Calculations with PBEsol in VASP give the density of states near the Fermi level, lattice parameter a and elastic constant C13 shown here. The set holds 11 crystals of the CsCl type.

| crystal | DOS within 0.2 eV of the Fermi level (states/eV per atom) | a (Å) | C13 (GPa) |
|---|---|---|---|
| BaCd | 0.73 | 4.15 | 10.8 |
| CaTl | 0.49 | 3.82 | 15.3 |
| MgSc | 1.22 | 3.56 | 15.4 |
| LiAg | 0.29 | 3.11 | 24.6 |
| YCd | 1.14 | 3.69 | 33.5 |
| LaHg | 1.37 | 3.84 | 40.1 |
| YCu | 0.58 | 3.42 | 50.4 |
| ScAu | 0.76 | 3.36 | 79.7 |
| InPd | 0.35 | 3.25 | 126.9 |
| AlRu | 0.77 | 2.98 | 131.2 |
| NbMo | 0.58 | 3.19 | 147.3 |

Elastic constant C13 spans from 10.8 GPa for BaCd to 147.3 GPa for NbMo. So NbMo has the highest elastic constant C13 and BaCd the lowest elastic constant C13. Look at lattice parameter a and elastic constant C13 side by side. A larger lattice parameter a usually comes with a lower elastic constant C13. Take LaHg and MgSc. LaHg has the larger lattice parameter a, 3.84 Å against 3.56 Å. But its elastic constant C13 is higher, 40.1 GPa against 15.4 GPa.